Calculated density, volume per atom and formation energy of crystals that contain rhodium

MACE 0.3.16 calculations with MACE-MPA-0 gave the density, volume per atom and formation energy of the 12 crystals that contain rhodium tabulated below. Mean atomic mass is derived from composition and is not a calculated result.

| crystal | density (g/cm³) | mean atomic mass (u) | volume per atom (Å³) | formation energy (eV/atom) |
|---|---|---|---|---|
| Rh2Ir (CdI2 type) | 15.505 | 133 | 14.209 | -0.009 |
| Li4ZnRh2Pb (R3m) | 6.933 | 63 | 15.153 | -0.302 |
| Ta3Rh (Pm-3n) | 15.832 | 161 | 16.933 | -0.316 |
| In3Rh2 (P-3m1) | 9.172 | 110 | 19.924 | -0.393 |
| GaRh3Ge2 (P6/mmm) | 8.609 | 87 | 16.836 | -0.452 |
| Hf2Al3Rh (R-3m) | 8.877 | 90 | 16.861 | -0.692 |
| Rh3Si2 (P-3m1) | 8.589 | 73 | 14.108 | -0.818 |
| Rh2Pb2O5 (P4/mmm) | 9.131 | 78 | 14.149 | -0.820 |
| Al2CoRh (P4/mmm) | 7.112 | 54 | 12.597 | -0.827 |
| Al3Rh2Ru (P-3m1) | 7.952 | 65 | 13.497 | -0.989 |
| CaZnRh4O8 (F-43m) | 6.232 | 46 | 12.278 | -1.279 |
| Li2GaRhO4 (P-3m1) | 4.373 | 31 | 11.892 | -1.546 |

As a rule, the volume per atom is larger where the mean atomic mass is higher. Rh2Ir and GaRh3Ge2 run against the tendency. Rh2Ir has the higher mean atomic mass, 133 u against 87 u, yet the smaller volume per atom, 14.209 Å³ against 16.836 Å³. Crystals that contain oxygen (3 in the table) average 12.773 Å³ in volume per atom, the remaining ones 15.569 Å³.